Computed formation energy, Fermi velocity and density for a set of crystals of three elements

The table below lists the formation energy, Fermi velocity and density of 7 crystals of three elements. All values were calculated with revPBE in GPAW.

| crystal | formation energy (eV/atom) | mean Fermi velocity (×10⁵ m/s) | density (g/cm³) |
|---|---|---|---|
| Si2GeC (R3m) | 0.3807 | 5.92 | 3.716 |
| Sc2ZnSi (P4/mmm) | -0.4504 | 2.80 | 4.085 |
| ZrMoN2 (P-6m2) | -0.7015 | 2.47 | 8.057 |
| InFeCo2 (Heusler) | 0.0626 | 4.69 | 8.788 |
| TaNiSi (half-Heusler) | -0.3182 | 3.69 | 9.633 |
| TiTaMo2 (P4/mmm) | -0.0935 | 4.30 | 10.508 |
| TiTaMo2 (Heusler) | -0.1032 | 4.74 | 10.534 |

As a general tendency, the formation energy and the Fermi velocity rise together: crystals whose formation energy is higher usually have a higher Fermi velocity. This does not hold for InFeCo2 and TiTaMo2 (Heusler). Although InFeCo2 has the higher formation energy of the two (0.0626 eV/atom against -0.1032 eV/atom), its Fermi velocity is lower, at 4.69 ×10⁵ m/s against 4.74 ×10⁵ m/s. Looking at the Fermi velocity column, Si2GeC comes out on top with 5.92 ×10⁵ m/s and ZrMoN2 at the bottom with 2.47 ×10⁵ m/s.